For 7 point defects in crystals that contain lanthanum, the outward shift of the neighbours, defect formation energy and density of states near the Fermi level were obtained from PBEsol calculations in VASP and are collected in the following table.

```
crystal     crystal structure                                             defect  mean outward shift of neighbours (Å)  defect formation energy (eV)  DOS within 0.4 eV of the Fermi level (states/eV per atom)
LaCo2B2                I4/mmm                La-on-Co antisite, cell of 25 atoms                                 0.431                         6.576                                                        0.6
La3InN                  Pm-3m                        N vacancy, cell of 39 atoms                                 0.122                         3.750                                                        0.7
LaOs4As12                Im-3                       As vacancy, cell of 33 atoms                                 0.125                         3.268                                                        0.2
La2ZnPtGe2              P-6m2                       Pt vacancy, cell of 23 atoms                                -0.015                         2.315                                                        0.7
LaCuSb2                P4/nmm  Cu-on-Sb antisite (4-fold site), cell of 32 atoms                                -0.221                         2.082                                                        0.3
LaPd5                  P6/mmm         Pd vacancy (8-fold site), cell of 35 atoms                                -0.092                         0.870                                                        0.7
La2TiMoN4               P-6m2                Ti-on-Mo antisite, cell of 32 atoms                                 0.018                        -2.125                                                        0.2
```

A larger outward shift of the neighbours is generally accompanied by a higher defect formation energy, although the trend is not strict. This tendency does not hold for the Ti-on-Mo antisite in La2TiMoN4 and the Cu-on-Sb antisite in LaCuSb2. Although the Ti-on-Mo antisite in La2TiMoN4 has the larger outward shift of the neighbours of the two (0.018 Å against -0.221 Å), its defect formation energy, -2.125 eV, is lower than that of the Cu-on-Sb antisite in LaCuSb2, 2.082 eV. Of all entries, the La-on-Co antisite in LaCo2B2 shows the highest defect formation energy (6.576 eV) and the Ti-on-Mo antisite in La2TiMoN4 the lowest (-2.125 eV).

Only neutral defects are treated here. Their energies are referenced to the pure elements, with which atoms are exchanged.